**Computed maximum atomic spin moment and band gap for a set of crystals that contain oxygen**

For 8 crystals that contain oxygen, the maximum atomic spin moment and band gap were calculated with PBE+U, using GPAW 26.7.0. The results are gathered in the table below. Before these calculations, the structures had been relaxed with another method, PBEsol. The mean atomic mass in the table is not a result of the calculations. It follows directly from the formula.

| crystal | mean atomic mass (u) | max. spin moment of an atom (μB) | band gap (eV) |
|---|---|---|---|
| BaY2NiO5 (Immm) | 50.4 | 1.8 | 1.95 |
| Ta2NbVO8 (Pmmm) | 52.8 | 1.9 | 0.00 |
| ZnCoTeO (P3m1) | 67.0 | 2.5 | 0.00 |
| NaLiMn2O4 (Pmm2) | 25.5 | 3.7 | 2.12 |
| MnFeSb2O6 (R3) | 45.0 | 4.1 | 0.00 |
| NbFePb2O6 (P4/mmm) | 65.9 | 4.2 | 0.00 |
| MnWO4 (P2/c) | 50.5 | 4.5 | 1.44 |
| MnO (rock salt) | 35.5 | 4.5 | 0.36 |

If we compare the mean atomic mass with the band gap, we see a general tendency for a higher mean atomic mass to come with a smaller band gap. BaY2NiO5 and MnO are one example that goes against this tendency. BaY2NiO5 has the higher mean atomic mass (50.4 u against 35.5 u), but its band gap is larger: 1.95 eV against 0.36 eV.

Not every crystal in this list has necessarily been made, and calculations like these cannot show whether it can be. Some exist only on paper.